## Table of band gap and mean nearest-neighbour distance for films that contain zinc

The table below gives the band gap and mean nearest-neighbour distance of 16 films that contain zinc, all calculated with LDA in Quantum ESPRESSO 7.5.

```
crystal	crystal structure	film	band gap (eV)	mean nearest-neighbour distance (Å)
ZnCdSe2(11-20)	R3m	4.1 Å	2.0	2.395
ZnAg3(010)	C2/m	7.1 Å	0.0	2.640
Zn3Hg2Te4Se(010)	Imm2	4.3 Å	1.1	2.551
Zn3Hg3Br2F10(100)	–	10 Å, Br at the surface	0.0	2.105
LiZnSb(11-20)	P6_3mc	8.7 Å	0.6	2.616
MgZnO2(001)	–	8 Å, Zn at the surface	1.5	2.081
Zn5Se2S3(11-20)	R3m	5.7 Å	2.3	2.279
MgZn2O3(100)	C2/m	4.5 Å	0.0	2.046
ZnCdO2(11-20)	R3m	5.0 Å	1.0	1.920
ZnHgF4(100)	Cmmm	7.0 Å	1.7	2.059
ZnNi2O3(110)	–	9 Å, Zn at the surface	0.0	1.996
Li3Zn2SbO6(010)	C2/m	9.0 Å	2.6	1.980
ZnPt3(111)	Cu3Au type	6.7 Å	0.0	2.684
ZnS(10-10)	P6_3mc	7.5 Å	0.9	2.191
Zn2GeS4(101)	I-42m	14.0 Å	2.4	2.220
ZnO(100)	P4_2/mnm	8.3 Å	1.2	1.868
```

The values give no sign of a systematic link between the band gap and the mean nearest-neighbour distance. Of the crystals listed, ZnPt3(111) has the largest mean nearest-neighbour distance, at 2.684 Å, and ZnO(100) the smallest, at 1.868 Å.